We used VASP with HSE06 to calculate the band gaps of 15 crystals that contain oxygen, and the table summarizes what came out. The crystal structures had been relaxed beforehand with PBE. Unlike the other columns, the mean atomic mass comes straight from the chemical formula and was not calculated.

```
crystal      structure  mean atomic mass (u)  band gap (eV)
NbWO4          P-42_1m                  56.8          0.000
WMoO6             Pmm2                  47.0          1.212
Ta2O5             Cmmm                  63.1          3.547
AlInO3        P6_3/mmc                  38.0          3.764
BiVO4         I4_1/amd                  54.0          3.818
ZnGeO3            C2/c                  37.2          3.890
HfZnCdGeO6          R3                  52.5          4.020
ZrHf2TiO8         Cmm2                  52.0          4.109
Y2Ti2O7          Fd-3m                  35.0          4.392
ZrHf2TiO8           P2                  52.0          4.505
TiO2            P3_121                  26.6          4.880
Zr2HfTiO8        I-42m                  44.7          5.007
ZrO2            P2_1/c                  41.1          5.220
Mg2ZrSiO6           R3                  26.4          6.376
BaNa2MgPNO8         P3                  27.2          6.376
```

The band gap tends to run against the mean atomic mass, being smaller for most crystals whose mean atomic mass is higher. ZrHf2TiO8 (P2) and AlInO3 run against this tendency. Although the mean atomic mass of ZrHf2TiO8 (P2) is higher, 52.0 u as against 38.0 u, its band gap (4.505 eV) is larger than that of AlInO3 (3.764 eV). A further case is BiVO4 compared with WMoO6: the mean atomic mass of BiVO4 is higher (54.0 u against 47.0 u), and still its band gap of 3.818 eV is larger than the 1.212 eV found for WMoO6. Taken as a group, the 5 crystals that contain zirconium average 5.043 eV in band gap, against 3.590 eV for all other entries.